Calculated band gaps of crystals of space group P-42m

The table below lists the band gaps of 8 crystals of space group P-42m, as calculated with WC in Quantum ESPRESSO 7.5. All structures were relaxed beforehand with PBEsol, and these geometries were kept for the present calculations. The mean atomic mass listed for each crystal is fixed by its formula rather than computed.

| crystal | band gap (eV) | mean atomic mass (u) |
|---|---|---|
| ScGaB2N4 | 2.236 | 24 |
| ScAl2GaN4 | 2.909 | 28 |
| Y2ScGaN4 | 0.490 | 44 |
| LaScAl4Bi2O12 | 2.541 | 45 |
| ScGaIn2N4 | 1.264 | 50 |
| Zn4TeSe2S | 0.953 | 72 |
| Cd4TeSe2S | 0.382 | 96 |
| Hg4TeSe2S | 0.000 | 140 |

The smallest band gap was calculated for Hg4TeSe2S, 0.000 eV, whereas ScAl2GaN4 reaches the largest band gap in the set, 2.909 eV. When the crystals are compared in pairs, the one with the higher mean atomic mass usually has the smaller band gap. This does not hold for ScGaIn2N4 compared with Y2ScGaN4. With a higher mean atomic mass, 50 u versus 44 u, ScGaIn2N4 nonetheless has a larger band gap, 1.264 eV versus 0.490 eV. For the subset of 3 crystals that contain sulfur, the average band gap amounts to 0.445 eV, whereas the other crystals average 1.888 eV.